**Values of minimum optical phonon frequency and shear modulus for crystals of the Cu3Au type that contain gold**

Here we look at 6 crystals of the Cu3Au type that contain gold. For each one the table gives minimum optical phonon frequency and shear modulus, calculated with PBE using VASP.

| crystal | min. optical phonon at Γ (cm⁻¹) | shear modulus (GPa) |
|---|---|---|
| Au3Pd | 86.5 | 20.7 |
| Ni3Au | 130.4 | 67.5 |
| AuPd3 | 117.1 | 46.6 |
| Zn3Au | 70.9 | 12.5 |
| Ag3Au | 92.7 | 28.2 |
| Cu3Au | 113.6 | 45.7 |

The minimum optical phonon frequency and the shear modulus give exactly the same order. Sorting by either one lists the crystals in the same sequence. The shear modulus is highest for Ni3Au (67.5 GPa) and lowest for Zn3Au (12.5 GPa).